### Minimum direct gap and effective electron mass across crystals of three elements

The table below lists the minimum direct gap and effective electron mass of 6 crystals of three elements, all calculated with rev-vdW-DF2 in VASP. All structures come from an earlier relaxation with r2SCAN+D3(BJ).

\begin{tabular}{lrrr}
\hline
crystal & structure & minimum direct gap (eV) & electron mass (mₑ) \\
\hline
Hf3SeS5 & R3 & 1.453 & 0.57 \\
In2SeS & R3m & 0.483 & 0.10 \\
Sn3Se5S & Cm & 0.634 & 0.32 \\
Sn3SeS5 & R3 & 1.335 & 0.40 \\
HfSnS4 & P-3m1 & 1.630 & 0.55 \\
Ga4SeS3 & Cm & 1.285 & 0.17 \\
\hline
\end{tabular}

The largest effective electron mass belongs to Hf3SeS5 (0.57 mₑ), the smallest to In2SeS (0.10 mₑ). Effective electron mass and minimum direct gap tend to move together here. The crystals with a larger effective electron mass mostly show a larger minimum direct gap. Hf3SeS5 and HfSnS4 go against this. Hf3SeS5 has the larger effective electron mass of the two (0.57 mₑ against 0.55 mₑ), yet its minimum direct gap is smaller: 1.453 eV against 1.630 eV.